How point defects in crystals that contain niobium compare in change in volume per atom and distance to the site's neighbours

What follows are the calculated change in volume per atom and distance to the site's neighbours of 9 point defects in crystals that contain niobium. The method was r2SCAN, and the program was VASP.

```
crystal    crystal structure                      defect  change in volume (%)  mean distance to neighbours (Å)
Nb3Al                  Pm-3n                    4.17% Zr                 0.854                            3.055
TiNbAlC                P-6m2  Cd-doped, cell of 32 atoms                 1.145                            3.003
Nb3Ge                  Pm-3n                      25% Ga                 0.179                            2.894
TiNbAl5Cu             P4/mmm  Ta-doped, cell of 32 atoms                -0.011                            2.829
Nb5Si3              P6_3/mcm                       5% Hf                 0.593                            2.689
TiNbSi4                 C2/m                       25% W                -0.702                            2.672
TaNb3AsP3                 C2                    8.33% Se                 0.649                            2.629
TaNbP2                  Imm2  Zr-doped, cell of 36 atoms                 0.853                            2.590
Zr3NbC4                 R-3m  Sn-doped, cell of 32 atoms                 1.160                            2.341
```

Knowing the change in volume per atom of a crystal here says little about its distance to the site's neighbours.